Point defects in crystals that contain oxygen: maximum atomic spin moment and maximum gap near the Fermi level

This report covers 19 point defects in crystals that contain oxygen. Their maximum atomic spin moment and maximum gap near the Fermi level were obtained from WC calculations carried out with SIESTA. The crystal structures were relaxed beforehand with r2SCAN, a different method from the one used for these values.

```
crystal	crystal structure	defect	max. spin moment of an atom (μB)	max. gap near the Fermi level (eV)
MgSiO3	R-3	Ga-doped, cell of 40 atoms	0.108	5.5
Si2GeO6	C2	Al-doped, cell of 36 atoms	0.224	4.6
LaYAl2O6	Imm2	Y vacancy, cell of 39 atoms	0.367	4.1
HfO2	Pca2_1	Hf vacancy, cell of 23 atoms	0.905	3.7
Mg7ZnO8	Cmmm	Mg vacancy (site 3 of 4), cell of 63 atoms	0.230	3.7
Sr2SnO4	Cmce	In-doped, cell of 28 atoms	0.174	2.9
LaAlO3	R-3c	Ti-doped, cell of 40 atoms	0.923	2.5
In2Si2O7	C2/m	Hg-doped, cell of 33 atoms	0.162	2.3
Na6BrClO2	Fm-3m	Se-doped, cell of 40 atoms	0.205	2.2
ZnGa2O4	spinel	Ga vacancy, cell of 27 atoms	0.457	2.0
Cs3TaO8	I-42m	F-doped, cell of 24 atoms	0.498	2.0
Mg4ZnO5	C2/m	Ag-doped, cell of 30 atoms	0.387	1.8
La2ScInO6	P2_1/c	Pb-doped, cell of 40 atoms	0.225	1.8
Si3SnO8	Immm	Bi-doped, cell of 48 atoms	0.217	1.7
Ag2SO3	P2_1/c	Ga-doped, cell of 48 atoms	0.205	1.3
MnCO3	R-3c	Mn vacancy, cell of 39 atoms	4.570	1.2
WO3	P6/mmm	16.7% Ti	0.000	0.5
Zn4GeSnO8	F-43m	Sn-on-Zn antisite, cell of 28 atoms	0.000	0.5
ZnO	zinc blende	Co-doped, cell of 32 atoms	2.570	0.4
```

Among these crystals, Co-doped ZnO has the smallest maximum gap near the Fermi level, 0.4 eV, while Ga-doped MgSiO3 has the largest maximum gap near the Fermi level, 5.5 eV. Taken side by side, the maximum gap near the Fermi level and the maximum atomic spin moment of these crystals scatter without a clear pattern.